Calculated density of states near the Fermi level, band gap and volume per atom for crystals of space group Amm2 that contain arsenic

Here we look at 6 crystals of space group Amm2 that contain arsenic. Their density of states near the Fermi level, band gap and volume per atom were calculated with PBE, using Quantum ESPRESSO 7.5, and are given in the table. We did not need any calculation for the mean atomic mass, because it comes straight from the formula.

```
crystal      DOS within 0.2 eV of the Fermi level (states/eV per atom)  band gap (eV)  mean atomic mass (u)  volume per atom (Å³)
Ga3InAsN3                                                          0.1          0.000                  55.1                  15.4
Al4AsN3                                                            0.1          0.000                  28.1                  13.3
In4AsN3                                                            0.1          0.000                  72.0                  19.0
Au2PbAsP                                                           0.4          0.000                 141.4                  23.4
Mn3Fe2RuAs3                                                        0.5          0.000                  66.9                  13.7
Hf3CoRu2As3                                                        0.5          0.000                 113.5                  15.9
```

- Crystals with a higher mean atomic mass mostly also have a larger volume per atom.
- Mn3Fe2RuAs3 and Ga3InAsN3 depart from this pattern. The mean atomic mass is higher for Mn3Fe2RuAs3 (66.9 u) than for Ga3InAsN3 (55.1 u), yet the volume per atom of Mn3Fe2RuAs3, at 13.7 Å³, is smaller than the 15.4 Å³ found for Ga3InAsN3.
- The volume per atom ranges from 13.3 Å³ for Al4AsN3 up to 23.4 Å³ for Au2PbAsP.

The densities here are likely a little low, since PBE usually gives volumes a little larger than measured.